The table contains 7 point defects in crystals that contain magnesium. For each crystal it shows the outward shift of the neighbours and density of states near the Fermi level, calculated with r2SCAN in the unnamed code.

```
crystal   crystal structure                                      defect  mean outward shift of neighbours (Å)  DOS within 0.4 eV of the Fermi level (states/eV per atom)
Mg4P2Se              P4/mmm          P-on-Se antisite, cell of 28 atoms                                 -0.10                                                       0.43
LiMg14Sn               Amm2  Mg vacancy (site 6 of 7), cell of 31 atoms                                 -0.04                                                       0.36
LiMg14Zr               Amm2  Mg vacancy (site 1 of 7), cell of 31 atoms                                 -0.02                                                       0.46
MgAl2Cu                Cmcm                Mg vacancy, cell of 31 atoms                                 -0.02                                                       0.27
MgRuSn4              I4/mcm                Ru vacancy, cell of 23 atoms                                 -0.02                                                       0.32
MgHf3N4               Pm-3m  N vacancy (next to 6 Hf), cell of 31 atoms                                  0.04                                                       0.18
Mg2ZnAg             Heusler         Mg-on-Ag antisite, cell of 32 atoms                                  0.09                                                       0.27
```

The table shows a tendency for the outward shift of the neighbours to decrease as the density of states near the Fermi level increases. Some crystals do not fit this tendency. Compare the Mg vacancy in LiMg14Zr and the Mg vacancy in LiMg14Sn. The Mg vacancy in LiMg14Zr has the higher density of states near the Fermi level, 0.46 states/eV per atom against 0.36 states/eV per atom. Its outward shift of the neighbours, however, is larger: -0.02 Å against -0.04 Å. The largest outward shift of the neighbours in the table belongs to the Mg-on-Ag antisite in Mg2ZnAg (0.09 Å), and the smallest to the P-on-Se antisite in Mg4P2Se (-0.10 Å).